### Density of states near the Fermi level, maximum atomic spin moment and work function of films that contain sulfur from calculation

For 8 films that contain sulfur, the following table gives the density of states near the Fermi level, maximum atomic spin moment and work function. These values come from calculations with PBE, carried out in Quantum ESPRESSO 7.5.

```
crystal,crystal structure,film,DOS within 0.2 eV of the Fermi level (states/eV per atom),max. spin moment of an atom (μB),work function (eV)
MnS(001),rock salt,20.4 Å,0.46,4.1,4.1
V3Mn3S2O10(100),–,"10 Å, S at the surface",0.27,3.2,5.9
MnS2(001),Pa-3,11.0 Å,0.53,2.8,4.9
Ti2FeS4(001),C2/m,15.8 Å,0.68,2.7,4.5
TiFeS2(10-10),P-3m1,11.6 Å,0.73,2.5,4.6
YFeAsS(100),P4/nmm,4.4 Å,0.51,2.0,5.0
VNi2S2(10-11),–,"8 Å, V at the surface",0.84,1.6,3.7
Ti3Nb3S2O10(100),–,"10 Å, S at the surface",0.45,0.5,5.3
```

The work function ranges from 3.7 eV for VNi2S2(10-11) up to 5.9 eV for V3Mn3S2O10(100), so these two crystals mark the smallest and the largest work function in the table. Crystals with a larger work function tend to have a lower density of states near the Fermi level, although this is a tendency rather than a strict rule. MnS2(001) and MnS(001) run against this tendency. MnS2(001) has the larger work function (4.9 eV against 4.1 eV), while its density of states near the Fermi level of 0.53 states/eV per atom is higher than the 0.46 states/eV per atom of MnS(001).